This log entry collects the density of states near the Fermi level and Fermi velocity of 10 crystals of space group C2/m, calculated at the PBE level in VASP. For the structures, a prior PBEsol relaxation was used. The mean atomic mass follows from the formula alone and is not an output of the runs.

| crystal | DOS within 0.2 eV of the Fermi level (states/eV per atom) | mean atomic mass (u) | mean Fermi velocity (×10⁵ m/s) |
|---|---|---|---|
| Al3Ni | 0.466 | 35 | 6.6 |
| Al3Cu | 0.338 | 36 | 11.3 |
| Al2CoRh | 0.748 | 54 | 3.7 |
| FeNi | 0.904 | 57 | 2.7 |
| CoNi2Rh | 1.225 | 70 | 2.9 |
| CoPd2Rh | 1.282 | 94 | 3.0 |
| In2Sn | 0.501 | 116 | 11.7 |
| InSn | 0.471 | 117 | 13.0 |
| CoRhIr2 | 1.132 | 137 | 4.0 |
| CoPt2Rh | 1.394 | 138 | 3.0 |

InSn has the highest Fermi velocity of the set, 13.0 ×10⁵ m/s, while the lowest Fermi velocity is that of FeNi, 2.7 ×10⁵ m/s. Crystals with a higher Fermi velocity tend to have a lower density of states near the Fermi level, though not in every case. An exception is CoPd2Rh against FeNi. Its Fermi velocity is higher (3.0 ×10⁵ m/s against 2.7 ×10⁵ m/s), yet its density of states near the Fermi level is higher (1.282 states/eV per atom against 0.904 states/eV per atom). Those that contain rhodium, 5 in number, average a Fermi velocity of 3.3 ×10⁵ m/s. For the other crystals the mean is 9.1 ×10⁵ m/s.